# Density, minimum direct gap, formation energy and volume per atom across crystals that contain zirconium

The table lists the density, minimum direct gap, formation energy and volume per atom of 11 crystals that contain zirconium, calculated with r2SCAN+D3(BJ)-ATM in the unnamed plane-wave code.

```json
[
  {"crystal": "ZrSiO4", "structure": "F-43m", "density (g/cm³)": 2.2, "minimum direct gap (eV)": 5.448, "formation energy (eV/atom)": -3.18, "volume per atom (Å³)": 23.3},
  {"crystal": "ZrHfO4", "structure": "Pmmn", "density (g/cm³)": 8.3, "minimum direct gap (eV)": 4.785, "formation energy (eV/atom)": -3.77, "volume per atom (Å³)": 11.1},
  {"crystal": "Zr3HfO8", "structure": "C222", "density (g/cm³)": 5.7, "minimum direct gap (eV)": 4.633, "formation energy (eV/atom)": -3.73, "volume per atom (Å³)": 14.2},
  {"crystal": "ZrGeO4", "structure": "P2/c", "density (g/cm³)": 5.2, "minimum direct gap (eV)": 4.250, "formation energy (eV/atom)": -2.66, "volume per atom (Å³)": 12.2},
  {"crystal": "NaLaZr2O6", "structure": "Amm2", "density (g/cm³)": 5.2, "minimum direct gap (eV)": 4.198, "formation energy (eV/atom)": -3.46, "volume per atom (Å³)": 14.0},
  {"crystal": "Zr4HfO10", "structure": "Immm", "density (g/cm³)": 7.2, "minimum direct gap (eV)": 4.044, "formation energy (eV/atom)": -3.73, "volume per atom (Å³)": 10.9},
  {"crystal": "Li2MgZrO4", "structure": "I-4m2", "density (g/cm³)": 4.1, "minimum direct gap (eV)": 3.868, "formation energy (eV/atom)": -2.99, "volume per atom (Å³)": 9.8},
  {"crystal": "ZrSi2GeO8", "structure": "Pm", "density (g/cm³)": 5.2, "minimum direct gap (eV)": 2.080, "formation energy (eV/atom)": -2.71, "volume per atom (Å³)": 9.3},
  {"crystal": "Zr4GeO10", "structure": "Immm", "density (g/cm³)": 6.3, "minimum direct gap (eV)": 1.801, "formation energy (eV/atom)": -3.16, "volume per atom (Å³)": 10.6},
  {"crystal": "ZrPtSe2S2", "structure": "P2/m", "density (g/cm³)": 6.2, "minimum direct gap (eV)": 0.930, "formation energy (eV/atom)": -1.03, "volume per atom (Å³)": 22.6},
  {"crystal": "ZrTiS6", "structure": "Pm", "density (g/cm³)": 3.5, "minimum direct gap (eV)": 0.894, "formation energy (eV/atom)": -1.37, "volume per atom (Å³)": 19.8}
]
```

In this set, the minimum direct gap is largest for ZrSiO4 (5.448 eV) and smallest for ZrTiS6 (0.894 eV). As the minimum direct gap rises, the formation energy mostly drops, though not in every case. ZrGeO4 runs against this trend: its minimum direct gap is larger than that of Zr4GeO10 (4.250 eV against 1.801 eV), yet its formation energy, at -2.66 eV/atom, is higher than the -3.16 eV/atom of Zr4GeO10. ZrSiO4 is another exception: its minimum direct gap of 5.448 eV is larger than the 4.044 eV of Zr4HfO10, yet its formation energy of -3.18 eV/atom is higher than the -3.73 eV/atom of Zr4HfO10.